Calculated surface energy and mean nearest-neighbour distance across films with (001) faces

For 11 films with (001) faces, the surface energy and mean nearest-neighbour distance listed here were calculated with SevenNet-l3i5, using SevenNet 0.13.0.

<table>
<tr><th>crystal</th><th>crystal structure</th><th>film</th><th>surface energy (J/m²)</th><th>mean nearest-neighbour distance (Å)</th></tr>
<tr><td>CaSe(001)</td><td>rock salt</td><td>11.9 Å</td><td>0.350</td><td>2.94</td></tr>
<tr><td>Mg4VO5(001)</td><td>I4/m</td><td>4.2 Å</td><td>0.830</td><td>2.11</td></tr>
<tr><td>CdSnO3(001)</td><td>C2/m</td><td>21.1 Å</td><td>0.836</td><td>2.08</td></tr>
<tr><td>LaTiGe2(001)</td><td>Cmcm</td><td>8.3 Å</td><td>1.015</td><td>2.71</td></tr>
<tr><td>GeSnO4(001)</td><td>P2_1/c</td><td>5.0 Å</td><td>1.018</td><td>1.83</td></tr>
<tr><td>LuN(001)</td><td>rock salt</td><td>11.8 Å</td><td>1.147</td><td>2.33</td></tr>
<tr><td>TiSiGe(001)</td><td>P2/c</td><td>6.3 Å</td><td>1.547</td><td>2.48</td></tr>
<tr><td>RuSi(001)</td><td>P2_13</td><td>9.5 Å</td><td>1.807</td><td>2.43</td></tr>
<tr><td>Ni3Pd2(001)</td><td>C2/m</td><td>5.5 Å</td><td>2.020</td><td>2.47</td></tr>
<tr><td>HfTiO4(001)</td><td>P2_1</td><td>15.1 Å</td><td>2.115</td><td>1.97</td></tr>
<tr><td>TiSi(001)</td><td>Pnma</td><td>7.4 Å</td><td>2.346</td><td>2.46</td></tr>
</table>

Of the crystals listed, CaSe(001) has the largest mean nearest-neighbour distance, 2.94 Å, and GeSnO4(001) the smallest, 1.83 Å. Judging from this table, the surface energy says little about the mean nearest-neighbour distance. Despite almost equal surface energies, 1.015 J/m² for LaTiGe2(001) and 1.018 J/m² for GeSnO4(001), the two differ clearly in mean nearest-neighbour distance: 2.71 Å against 1.83 Å.